# Maximum atomic spin moment and band gap of crystals that contain sulfur

This table covers maximum atomic spin moment and band gap for 6 crystals that contain sulfur. The numbers come from calculations. They were run in the unnamed code with r2SCAN.

| crystal | structure | max. spin moment of an atom (μB) | band gap (eV) |
|---|---|---|---|
| MnNi6S8 | Fm-3m | 2.97 | 0.00 |
| NiCu2SnS4 | I-4 | 1.12 | 0.00 |
| Ba4Co2Cu4SeS3O4 | Amm2 | 2.45 | 0.00 |
| CsFeS2 | Immm | 3.27 | 1.36 |
| MnS | R-3m | 4.30 | 1.71 |
| MnSO4 | Cmcm | 4.20 | 2.69 |

Averages help here. The 3 crystals that contain manganese reach a mean band gap of 1.47 eV. The rest give a mean of 0.45 eV. The maximum atomic spin moment tends to follow the band gap. Crystals whose band gap is larger mostly have a maximum atomic spin moment that is larger. Not every pair fits. MnSO4 has the larger band gap, 2.69 eV compared with 1.71 eV for MnS. Its maximum atomic spin moment, 4.20 μB, is smaller than the 4.30 μB of MnS.